## Computed formation energies for crystals that contain zirconium

The following table contains calculated formation energies for 7 crystals that contain zirconium. The calculations were done with RPA@r2SCAN in VASP 6.6.1. All calculations used structures that had previously been relaxed with r2SCAN. The column with the mean atomic mass is determined by the formula of each crystal rather than by the calculations.

```
crystal      structure  formation energy (eV/atom)  mean atomic mass (u)
ZrTe           WC type                      -1.059                109.41
ZrRuTe    half-Heusler                      -0.767                106.63
ZrMnIrGe         F-43m                      -0.438                102.75
ZrMoN2           P-6m2                      -0.891                 53.80
ZrNb2CN2          Imm2                      -1.173                 52.84
SrZrN2            R-3m                      -1.470                 51.71
ZrNiO3             R-3                      -2.534                 39.58
```

Crystals with a higher formation energy tend to have a higher mean atomic mass as well, although the trend is not without exceptions. For ZrMnIrGe and ZrTe, the trend is reversed: ZrMnIrGe has the higher formation energy of the two (-0.438 eV/atom and -1.059 eV/atom), but the mean atomic mass of ZrMnIrGe (102.75 u) is lower than that of ZrTe (109.41 u).